Maximum atomic spin moment and density of states near the Fermi level of crystals that contain palladium

This table gives calculated values of maximum atomic spin moment and density of states near the Fermi level for 10 crystals that contain palladium. The calculations were done with WC in FLEUR. These calculations start from crystal structures that had been relaxed with another method, namely PBEsol. Only the mean atomic mass column was not calculated in this way: it is taken from the formula.

```
crystal,structure,max. spin moment of an atom (μB),DOS within 0.2 eV of the Fermi level (states/eV per atom),mean atomic mass (u)
Co4PdPt2Ir,P2/m,1.92,1.12,115.6
MnFe2Pd5Pt2,P4mm,3.65,1.00,108.9
Co4PdPt2Rh,P2/m,1.92,1.10,104.4
FeNiPdPt,P4/mmm,3.09,0.89,104.0
Co4CuPdPt2,P2/m,1.83,1.09,99.5
Zr2FePd3,R-3m,2.46,1.10,92.9
Fe6PdPt,P4/mmm,2.64,1.13,79.6
Co2NiPd,P2_1/m,1.81,1.10,70.7
Co2Ni3Pd,P3m1,1.80,1.21,66.7
Fe6NiPd,P4/mmm,2.69,1.04,62.5
```

The largest maximum atomic spin moment in this table is that of MnFe2Pd5Pt2, 3.65 μB, while the smallest is that of Co2Ni3Pd, 1.80 μB. The maximum atomic spin moment and the density of states near the Fermi level tend to move in opposite directions in this table, although not without exception. Not every pair follows this. The density of states near the Fermi level of Fe6PdPt (1.13 states/eV per atom) is higher than that of Co4CuPdPt2 (1.09 states/eV per atom), even though Fe6PdPt has a larger maximum atomic spin moment, 2.64 μB against 1.83 μB. The same thing happens with Co4PdPt2Ir and Co2NiPd. Although Co4PdPt2Ir has a larger maximum atomic spin moment than Co2NiPd (1.92 μB versus 1.81 μB), its density of states near the Fermi level is higher (1.12 states/eV per atom versus 1.10 states/eV per atom). The mean maximum atomic spin moment is 2.91 μB for the 5 crystals that contain iron, and 1.86 μB for those that do not.